Calculated formation energy and mean nearest-neighbour distance for crystals of space group P3m1

All values in the following table come from PBE+D3(BJ) calculations in VASP and give the formation energy and mean nearest-neighbour distance of 7 crystals of space group P3m1.

| crystal | formation energy (eV/atom) | mean nearest-neighbour distance (Å) |
|---|---|---|
| Mo2TeSeS2 | -0.6933 | 2.500 |
| NaGaSeS | -0.2618 | 2.534 |
| Ti4Te3Se3S2 | -0.9108 | 2.562 |
| NbSbP2Cl2 | -0.3110 | 2.597 |
| In2SeS | -0.5272 | 2.598 |
| Hf4Te4SeS3 | -1.1990 | 2.657 |
| Sn2Te3Se | -0.0952 | 2.970 |

The highest formation energy in the table belongs to Sn2Te3Se (-0.0952 eV/atom), and the lowest to Hf4Te4SeS3 (-1.1990 eV/atom). Knowing the formation energy of a crystal here does not tell you much about its mean nearest-neighbour distance, since the two are not related in any obvious way. Averaged over the 4 crystals that contain tellurium, the formation energy is -0.7246 eV/atom, compared with -0.3667 eV/atom for the rest.